The table below lists the Debye temperature and volume per atom of 18 crystals that contain oxygen, all calculated with SevenNet-l3i5+D3(BJ) in SevenNet 0.13.0.

| crystal | elastic Debye temperature (K) | volume per atom (Å³) |
|---|---|---|
| ZrHf3O8 (P1) | 467 | 11.61 |
| YAl2InO6 (Imm2) | 628 | 10.16 |
| HfZnO3 (C2/m) | 350 | 12.46 |
| Ca8BiAs3O2 (Amm2) | 309 | 23.25 |
| Cd4SiSnO8 (P2/m) | 381 | 12.06 |
| Si2GePbO8 (C2) | 275 | 14.88 |
| Ba2SrZr3O9 (P4/mmm) | 528 | 14.95 |
| GeSnBi2O7 (Imma) | 408 | 12.99 |
| Ba2SnPbO6 (Fm-3m) | 424 | 15.35 |
| ZrHf3O8 (C222) | 332 | 14.15 |
| GeCO4 (F-43m) | 390 | 15.16 |
| RbHf2AlS5O (Amm2) | 313 | 22.59 |
| LaLuAl2O6 (P4/mmm) | 599 | 10.30 |
| NaCaBO3 (C2/c) | 460 | 12.18 |
| HfGeO4 (Cmmm) | 556 | 11.07 |
| Ca4HfSn3O12 (P-1) | 531 | 12.62 |
| Si2SnO6 (C2) | 348 | 13.91 |
| AlGaBi2O6 (R3) | 409 | 11.54 |

Among all entries, the largest volume per atom is found for Ca8BiAs3O2 and the smallest volume per atom for YAl2InO6, with values of 23.25 Å³ and 10.16 Å³ respectively. Sorting the crystals by Debye temperature reveals a general tendency for the volume per atom to be smaller where the Debye temperature is higher. The trend does not hold for every pair. For Ba2SrZr3O9 the Debye temperature is 528 K, higher than the 381 K of Cd4SiSnO8, but the volume per atom of Ba2SrZr3O9 is 14.95 Å³, which is larger than the 12.06 Å³ found for Cd4SiSnO8.